**Calculated mean nearest-neighbour distance and formation energy for crystals of space group Cm**

The values of mean nearest-neighbour distance and formation energy shown here for 11 crystals of space group Cm were obtained from calculations with LDA, run in VASP 6.6.1. It should be kept in mind that these calculations say nothing about whether each crystal can actually be made. Some of them are known only on paper.

| crystal | mean nearest-neighbour distance (Å) | formation energy (eV/atom) |
|---|---|---|
| NiCuRu2 | 2.489 | 0.2159 |
| GaInTe3 | 2.733 | -0.1715 |
| BiSb3Te4S2 | 2.841 | -0.1994 |
| Ge2Sb2S5 | 2.539 | -0.3207 |
| ZnCd3Te4 | 2.693 | -0.3586 |
| GaInSe3 | 2.515 | -0.4443 |
| Cd2HgSeS2 | 2.521 | -0.4879 |
| GaInS3 | 2.378 | -0.6528 |
| ZnCd3S4 | 2.399 | -0.7167 |
| Al4Cd2Se5S3 | 2.471 | -0.8936 |
| Ti2NbWO8 | 1.863 | -3.0183 |

The mean nearest-neighbour distance ranges from 1.863 Å for Ti2NbWO8 to 2.841 Å for BiSb3Te4S2. Crystals with a higher formation energy tend to have a larger mean nearest-neighbour distance as well, though not in every case. The tendency does not hold for NiCuRu2 and ZnCd3Te4. Although the formation energy of NiCuRu2 is higher (0.2159 eV/atom compared with -0.3586 eV/atom), its mean nearest-neighbour distance of 2.489 Å is smaller than the 2.693 Å of ZnCd3Te4. The series GaInS3 2.378 Å, GaInSe3 2.515 Å, GaInTe3 2.733 Å differs in a single element, taken from successive rows of one group, and its mean nearest-neighbour distance grows with every step.